**Mean nearest-neighbour distance and energy above the bulk of single layers**

The 9 single layers in this table are compared by mean nearest-neighbour distance and energy above the bulk. The calculations used MACE-MPA-0+D3(BJ) and were run in MACE.

| crystal | mean nearest-neighbour distance (Å) | energy above the bulk (J/m²) |
|---|---|---|
| Cd2AsPSe6 | 2.387 | 0.342 |
| VReTeS3 | 2.415 | 0.588 |
| Mg2ZnCl6 | 2.495 | 0.231 |
| Sb4Se3S3 | 2.588 | 0.590 |
| NiI2 | 2.715 | 0.314 |
| Sc2Te3 | 2.871 | 0.387 |
| BiAsTe2Se | 2.913 | 0.436 |
| GeSnSb4Te8 | 2.967 | 0.489 |
| Bi2Te2Se | 3.054 | 0.441 |

In this set of crystals, energy above the bulk and mean nearest-neighbour distance appear to be unrelated.